# Maximum atomic spin moments of crystals that contain ruthenium

The values in this table are calculated maximum atomic spin moments for 8 crystals that contain ruthenium, obtained with MVS as implemented in VASP 6.6.1. Structures used here come from an earlier relaxation with HSE06. The column of mean atomic mass is derived from the formula alone and involves no calculation.

\begin{tabular}{lrrr}
\hline
crystal & structure & mean atomic mass (u) & max. spin moment of an atom (μB) \\
\hline
Sr2RuBiO6 & Fm-3m & 58.13 & 2.27 \\
Ca2RuBiO6 & Fm-3m & 48.62 & 2.26 \\
Ba2RuBiO6 & Fm-3m & 68.07 & 2.23 \\
RuPb2BiO6 & Fm-3m & 82.04 & 2.19 \\
BaCaInRuO6 & F-43m & 48.93 & 2.11 \\
BaCaGaRuO6 & F-43m & 44.42 & 2.04 \\
BaCaAlRuO6 & F-43m & 40.15 & 2.01 \\
BaCaRuBO6 & F-43m & 38.53 & 1.89 \\
\hline
\end{tabular}

Crystals with a larger maximum atomic spin moment mostly have a higher mean atomic mass as well. Compare Sr2RuBiO6 and RuPb2BiO6: the maximum atomic spin moment is 2.27 μB for Sr2RuBiO6 and 2.19 μB for RuPb2BiO6, while the mean atomic mass is 58.13 u and 82.04 u. So the crystal with the larger maximum atomic spin moment here has the lower mean atomic mass.

Of all entries, Sr2RuBiO6 has the largest maximum atomic spin moment (2.27 μB) and BaCaRuBO6 the smallest (1.89 μB). The 4 crystals that contain bismuth have a mean maximum atomic spin moment of 2.24 μB, the others one of 2.01 μB. In Ca2RuBiO6 2.26 μB, Sr2RuBiO6 2.27 μB, Ba2RuBiO6 2.23 μB, only one element changes, down its group, and the maximum atomic spin moment rises at some steps and falls at others.